## Computed band gap, effective electron mass and effective hole mass of selected crystals that contain zinc

Listed here are the band gap, effective electron mass and effective hole mass of 7 crystals that contain zinc, as obtained from PBEsol calculations run in ABINIT. We took the crystal structures from an earlier relaxation with PBE.

```
crystal	structure	band gap (eV)	electron mass (mₑ)	hole mass (mₑ)
Zn2TeSe	P3m1	0.4	0.07	0.178
ZnCd2Se2S	I-4m2	0.6	0.07	0.178
ZnPb2Se2S	I-4m2	0.7	0.53	0.573
Zn2SeS	P-4m2	1.4	0.12	0.267
Zn4CdS5	I-4m2	1.5	0.15	0.336
ZnCdGe2O6	R3	1.6	0.19	2.796
Mg2ZnSe2S	I-4m2	1.9	0.17	0.450
```

- The band gap ranges from 0.4 eV for Zn2TeSe to 1.9 eV for Mg2ZnSe2S.
- There is a tendency for the band gap to be larger when the effective hole mass is larger.
- Compare ZnPb2Se2S with Zn4CdS5. The effective hole mass of ZnPb2Se2S is larger (0.573 mₑ against 0.336 mₑ), while its band gap is smaller (0.7 eV against 1.5 eV), contrary to the tendency.